Point defects in crystals that contain silicon: change in volume per atom and density of states near the Fermi level

The table lists the change in volume per atom and density of states near the Fermi level of 20 point defects in crystals that contain silicon, all calculated with r2SCAN in VASP.

```json
[
  {"crystal": "Nb3Si", "crystal structure": "Pm-3n", "defect": "Sn-doped, cell of 32 atoms", "change in volume (%)": 1.67, "DOS within 0.4 eV of the Fermi level (states/eV per atom)": 1.007},
  {"crystal": "Mo3Si", "crystal structure": "Fm-3m", "defect": "In-doped, cell of 32 atoms", "change in volume (%)": 1.84, "DOS within 0.4 eV of the Fermi level (states/eV per atom)": 0.714},
  {"crystal": "TiSi", "crystal structure": "Cmmm", "defect": "25% Ge", "change in volume (%)": 3.09, "DOS within 0.4 eV of the Fermi level (states/eV per atom)": 0.567},
  {"crystal": "Ta2Si", "crystal structure": "I4/mcm", "defect": "12.5% Sn", "change in volume (%)": 2.63, "DOS within 0.4 eV of the Fermi level (states/eV per atom)": 0.561},
  {"crystal": "Zr2TiPdSi4", "crystal structure": "Pm", "defect": "6.25% Ga", "change in volume (%)": 0.20, "DOS within 0.4 eV of the Fermi level (states/eV per atom)": 0.509},
  {"crystal": "ZrTi2PdSi4", "crystal structure": "Pm", "defect": "12.5% Ge", "change in volume (%)": 1.49, "DOS within 0.4 eV of the Fermi level (states/eV per atom)": 0.462},
  {"crystal": "Ni2MoSi3", "crystal structure": "R3m", "defect": "As-doped, cell of 24 atoms", "change in volume (%)": 1.27, "DOS within 0.4 eV of the Fermi level (states/eV per atom)": 0.436},
  {"crystal": "Y2AlSi2", "crystal structure": "Immm", "defect": "14.3% In", "change in volume (%)": 1.13, "DOS within 0.4 eV of the Fermi level (states/eV per atom)": 0.396},
  {"crystal": "ZrTiSi2", "crystal structure": "Pmc2_1", "defect": "12.5% Hf", "change in volume (%)": -0.30, "DOS within 0.4 eV of the Fermi level (states/eV per atom)": 0.345},
  {"crystal": "NbSiC2", "crystal structure": "P3m1", "defect": "Sb-doped, cell of 32 atoms", "change in volume (%)": 0.90, "DOS within 0.4 eV of the Fermi level (states/eV per atom)": 0.329},
  {"crystal": "CoNiSi4", "crystal structure": "Pmmn", "defect": "Al-doped, cell of 24 atoms", "change in volume (%)": 4.97, "DOS within 0.4 eV of the Fermi level (states/eV per atom)": 0.301},
  {"crystal": "Pt4SiGe3", "crystal structure": "Pm", "defect": "12.5% Ag", "change in volume (%)": 1.61, "DOS within 0.4 eV of the Fermi level (states/eV per atom)": 0.275},
  {"crystal": "MoSi4C5", "crystal structure": "P3m1", "defect": "N-doped, cell of 40 atoms", "change in volume (%)": -0.49, "DOS within 0.4 eV of the Fermi level (states/eV per atom)": 0.229},
  {"crystal": "Pd4Pt2Si3", "crystal structure": "Amm2", "defect": "16.7% Sb", "change in volume (%)": 5.06, "DOS within 0.4 eV of the Fermi level (states/eV per atom)": 0.198},
  {"crystal": "Si3Ge2C", "crystal structure": "Imm2", "defect": "16.7% Ga, +1.6% biaxial strain in the (001) plane", "change in volume (%)": 1.70, "DOS within 0.4 eV of the Fermi level (states/eV per atom)": 0.189},
  {"crystal": "TaSi4C5", "crystal structure": "P3m1", "defect": "As-doped, cell of 40 atoms", "change in volume (%)": 2.94, "DOS within 0.4 eV of the Fermi level (states/eV per atom)": 0.156},
  {"crystal": "Si5C", "crystal structure": "P-6m2", "defect": "Sb-doped, cell of 36 atoms", "change in volume (%)": 2.31, "DOS within 0.4 eV of the Fermi level (states/eV per atom)": 0.147},
  {"crystal": "Si6GeC", "crystal structure": "R3m", "defect": "Ga-doped, cell of 32 atoms", "change in volume (%)": -0.27, "DOS within 0.4 eV of the Fermi level (states/eV per atom)": 0.117},
  {"crystal": "SiGeSn", "crystal structure": "P3m1", "defect": "Ga-doped, cell of 24 atoms", "change in volume (%)": -2.27, "DOS within 0.4 eV of the Fermi level (states/eV per atom)": 0.115},
  {"crystal": "Si3C", "crystal structure": "R-3m", "defect": "S-doped, cell of 32 atoms", "change in volume (%)": 4.48, "DOS within 0.4 eV of the Fermi level (states/eV per atom)": 0.094}
]
```

At 5.06 %, the change in volume per atom of Pd4Pt2Si3 with 16.7% Sb is the largest in the set. That of Ga-doped SiGeSn, -2.27 %, is the smallest. The density of states near the Fermi level gives no clear indication of the change in volume per atom here.